Mean nearest-neighbour distance and formation energy of crystals of space group Pmmm

Calculated values of mean nearest-neighbour distance and formation energy for 18 crystals of space group Pmmm follow. Method: PET-OMat-S, program: UPET 0.3.1. The mean atomic mass is not a calculated result. It follows from the formula.

```json
[
  {"crystal": "CuPd3", "mean nearest-neighbour distance (Å)": 2.69, "mean atomic mass (u)": 95.7, "formation energy (eV/atom)": -0.0582},
  {"crystal": "ZrTi2MoSi4", "mean nearest-neighbour distance (Å)": 2.59, "mean atomic mass (u)": 49.4, "formation energy (eV/atom)": -0.3981},
  {"crystal": "VCr3N4", "mean nearest-neighbour distance (Å)": 2.05, "mean atomic mass (u)": 32.9, "formation energy (eV/atom)": -0.5907},
  {"crystal": "ZrTi2TaSi4", "mean nearest-neighbour distance (Å)": 2.60, "mean atomic mass (u)": 60.0, "formation energy (eV/atom)": -0.4370},
  {"crystal": "FeNi3", "mean nearest-neighbour distance (Å)": 2.49, "mean atomic mass (u)": 58.0, "formation energy (eV/atom)": -0.0515},
  {"crystal": "FePd3", "mean nearest-neighbour distance (Å)": 2.70, "mean atomic mass (u)": 93.8, "formation energy (eV/atom)": -0.0938},
  {"crystal": "CoPd", "mean nearest-neighbour distance (Å)": 2.50, "mean atomic mass (u)": 82.7, "formation energy (eV/atom)": 0.0269},
  {"crystal": "Pd3Pt3Si2", "mean nearest-neighbour distance (Å)": 2.73, "mean atomic mass (u)": 120.1, "formation energy (eV/atom)": -0.3836},
  {"crystal": "MnFe2Ni2Pt3", "mean nearest-neighbour distance (Å)": 2.64, "mean atomic mass (u)": 108.7, "formation energy (eV/atom)": -0.1849},
  {"crystal": "V2SiGe", "mean nearest-neighbour distance (Å)": 2.51, "mean atomic mass (u)": 50.6, "formation energy (eV/atom)": -0.1769},
  {"crystal": "Ti2TaPtSi4", "mean nearest-neighbour distance (Å)": 2.54, "mean atomic mass (u)": 73.0, "formation energy (eV/atom)": -0.4218},
  {"crystal": "ZnNi2Re", "mean nearest-neighbour distance (Å)": 2.55, "mean atomic mass (u)": 92.2, "formation energy (eV/atom)": -0.0105},
  {"crystal": "HfAlB4", "mean nearest-neighbour distance (Å)": 1.98, "mean atomic mass (u)": 41.5, "formation energy (eV/atom)": -0.4456},
  {"crystal": "HfTi3Si4", "mean nearest-neighbour distance (Å)": 2.63, "mean atomic mass (u)": 54.3, "formation energy (eV/atom)": -0.4967},
  {"crystal": "Sc4AlInIr2", "mean nearest-neighbour distance (Å)": 2.86, "mean atomic mass (u)": 88.3, "formation energy (eV/atom)": -0.7340},
  {"crystal": "SiGeSn2Te8", "mean nearest-neighbour distance (Å)": 2.82, "mean atomic mass (u)": 113.2, "formation energy (eV/atom)": 0.1530},
  {"crystal": "Ti2SiGe", "mean nearest-neighbour distance (Å)": 2.63, "mean atomic mass (u)": 49.1, "formation energy (eV/atom)": -0.4927},
  {"crystal": "Fe2CoPt", "mean nearest-neighbour distance (Å)": 2.53, "mean atomic mass (u)": 91.4, "formation energy (eV/atom)": -0.0963}
]
```

Sc4AlInIr2 has the largest mean nearest-neighbour distance in the table, 2.86 Å, and HfAlB4 the smallest, 1.98 Å. The mean nearest-neighbour distance and the mean atomic mass tend to increase together across the table. Compare Ti2SiGe with CoPd: mean nearest-neighbour distance 2.63 Å and 2.50 Å, mean atomic mass 49.1 u and 82.7 u. Here the larger mean nearest-neighbour distance comes with the lower mean atomic mass. A pair close in mean nearest-neighbour distance is MnFe2Ni2Pt3 and HfTi3Si4 (2.64 Å, 2.63 Å). Their mean atomic masses are 108.7 u and 54.3 u.